The minimum direct gap and lattice parameter a shown here for 10 crystals of space group P-4m2 that contain phosphorus were obtained by calculation, with r2SCAN+D3(BJ) as the method and GPAW as the program. The mean atomic mass in the table is taken from the formula rather than from the calculations.

| crystal | minimum direct gap (eV) | mean atomic mass (u) | a (Å) |
|---|---|---|---|
| GaAlP2 | 2.01 | 39.7 | 3.861 |
| Ga4AsP3 | 1.84 | 55.8 | 3.894 |
| Al2AsP | 1.81 | 40.0 | 3.930 |
| Ga2AsP | 1.64 | 61.3 | 3.927 |
| Ga3CuP2S2 | 1.08 | 49.8 | 3.803 |
| Al2SbP | 0.98 | 51.7 | 4.093 |
| GaBP2 | 0.96 | 35.6 | 3.483 |
| Ga3CuP2Se2 | 0.88 | 61.6 | 3.879 |
| Ga3CuP2Te2 | 0.64 | 73.7 | 4.015 |
| In2AsP | 0.60 | 83.9 | 4.224 |

Of all the crystals listed, In2AsP has the largest lattice parameter a (4.224 Å) and GaBP2 the smallest (3.483 Å). On the whole, crystals with a larger lattice parameter a also have a higher mean atomic mass, though the pattern is not without exceptions. Al2AsP does not fit this tendency: its lattice parameter a is larger than that of Ga3CuP2Se2 (3.930 Å against 3.879 Å), yet its mean atomic mass is lower (40.0 u against 61.6 u). We see the same kind of departure with Al2SbP and Ga2AsP. Here the lattice parameter a is larger for Al2SbP (4.093 Å) than for Ga2AsP (3.927 Å), and still the mean atomic mass of Al2SbP is lower, at 51.7 u as opposed to 61.3 u for Ga2AsP. GaAlP2 and Ga3CuP2Se2 have nearly the same lattice parameter a, 3.861 Å and 3.879 Å, yet their mean atomic masses differ clearly: 39.7 u against 61.6 u. With one element exchanged for its heavier group partner each time, the lattice parameter a goes up throughout: Ga3CuP2S2 3.803 Å, Ga3CuP2Se2 3.879 Å, Ga3CuP2Te2 4.015 Å. The 7 crystals that contain gallium have a mean lattice parameter a of 3.837 Å, the others one of 4.082 Å.